Below: band gaps for 6 crystals of space group C2, as calculated with WC in GPAW. Geometry: relaxed with r2SCAN prior to the calculations recorded here. The column for mean atomic mass came from the chemical formula alone, not from any calculation.

```
crystal        band gap (eV)  mean atomic mass (u)
ZrTi5C2N2              0.000                 38.26
ZrHfTi2Si4Ge4          0.000                 64.03
HfTiSi2Ge2             0.000                 71.30
Zr3Si3N8               1.528                 33.57
SiGe2SnO8              3.042                 35.00
Si2GeO6                4.830                 24.98
```

Mean band gap: 0.000 eV for the 3 crystals that contain titanium, 3.133 eV for the others. The table showed a tendency for the mean atomic mass to be lower in crystals whose band gap was larger. Against this tendency, the mean atomic mass of SiGe2SnO8 (35.00 u) was higher than that of Zr3Si3N8 (33.57 u), even though SiGe2SnO8 had the larger band gap (3.042 eV against 1.528 eV).

With WC, calculated band gaps usually came out smaller than measured values.